## Ionisation energy, minimum direct gap and electron affinity across single layers

Below are 9 single layers with their ionisation energy, minimum direct gap and electron affinity, calculated with rev-vdW-DF2 using VASP. The crystal structures were relaxed beforehand with PBE+D3(BJ).

```
crystal,ionisation energy (eV),minimum direct gap (eV),electron affinity (eV)
SnS2,6.92,1.78,5.41
PbI2,6.49,2.88,3.96
InSe,6.18,1.64,4.63
HfSe2,5.65,1.42,5.16
SnO,5.61,3.12,2.58
SiP2,5.59,1.37,4.26
Bi2Te3,5.54,1.29,4.50
WMoSe4,5.43,1.53,3.91
PbO,4.93,2.67,2.30
```

As a rule, a larger electron affinity comes with a higher ionisation energy here, with some exceptions. HfSe2 and PbI2 run the other way. The electron affinity of HfSe2, at 5.16 eV, is larger than the 3.96 eV of PbI2, yet the ionisation energy of HfSe2 is lower, at 5.65 eV against 6.49 eV. The range of ionisation energy runs from 4.93 eV for PbO up to 6.92 eV for SnS2.